**Distance to the site's neighbours, change in volume per atom and substitution energy for a set of tin-doped crystals**

This table contains calculated values of distance to the site's neighbours, change in volume per atom and substitution energy for 10 tin-doped crystals. All calculations were done in the unnamed code using PBEsol.

```
crystal     crystal structure                      defect  mean distance to neighbours (Å)  change in volume (%)  substitution energy (eV)
B                        R-3m  Sn-doped, cell of 48 atoms                           2.1481                   5.1                     7.258
WSi2                   I4/mmm  Sn-doped, cell of 48 atoms                           2.7459                   2.0                     6.399
NbN                   WC type  Sn-doped, cell of 36 atoms                           2.3581                   1.2                     5.018
La2ScInO6              P2_1/c  Sn-doped, cell of 40 atoms                           2.1633                   0.9                     1.397
Al3Pt2                  P-3m1  Sn-doped, cell of 45 atoms                           2.8811                   1.0                     1.222
GaAlAs2                  P3m1  Sn-doped, cell of 48 atoms                           2.6275                   1.5                     1.173
Ta2GaC               P6_3/mmc  Sn-doped, cell of 32 atoms                           2.9809                   1.2                     0.626
Ga6Sb3As2P                 Cm  Sn-doped, cell of 24 atoms                           2.5974                  -0.1                     0.499
Ga5InBAs7                 R3m  Sn-doped, cell of 56 atoms                           2.5921                   0.4                     0.435
PbO2                     Pnma  Sn-doped, cell of 24 atoms                           2.1751                  -1.6                    -2.176
```

Of all crystals in the table, Sn-doped B has the highest substitution energy, at 7.258 eV. Sn-doped PbO2 has the lowest, at -2.176 eV. Crystals with a higher substitution energy mostly also have a larger change in volume per atom. The trend is broken by Sn-doped La2ScInO6 and Sn-doped Ta2GaC. With 1.397 eV, Sn-doped La2ScInO6 has a higher substitution energy than Sn-doped Ta2GaC with 0.626 eV, but the change in volume per atom of Sn-doped La2ScInO6 (0.9 %) is smaller than that of Sn-doped Ta2GaC (1.2 %).

Here the defects carry no charge, and the energies are calculated for atoms exchanged with the pure elements.